We calculated the bulk modulus and Young's modulus of 11 crystals that contain niobium with MACE-MPA-0, using MACE 0.3.16, and list them in the following table.

```
crystal         structure  bulk modulus (GPa)  Young's modulus (GPa)
Sc2Nb2AlGa3Sb4         Cm                86.8                     90
Ti3NbO8              C222               136.5                    109
TaNb4P5              C2/m               146.7                    170
TaNbAs3P               Cm               147.2                    193
Ba2NbAlO6           Fm-3m               158.7                    234
HfNb2VSi8            Imm2               159.5                    212
Nb3Ni4WSi4             Pm               215.8                    260
ScNbC2               R-3m               218.0                    355
TaNb2CrN4            R-3m               293.9                    151
TaNb3N4                Cm               351.0                    409
Ta3NbC4              C2/m               372.4                    525
```

Ta3NbC4 has the highest Young's modulus (525 GPa) and Sc2Nb2AlGa3Sb4 the lowest Young's modulus (90 GPa). A higher bulk modulus mostly goes with a higher Young's modulus, though not in every case. Exceptions exist. One is TaNb2CrN4, whose bulk modulus of 293.9 GPa is higher than the 158.7 GPa of Ba2NbAlO6, while its Young's modulus of 151 GPa is lower than the 234 GPa of Ba2NbAlO6. Whether each of these crystals can actually be made is not settled by such calculations, and some are known only in theory.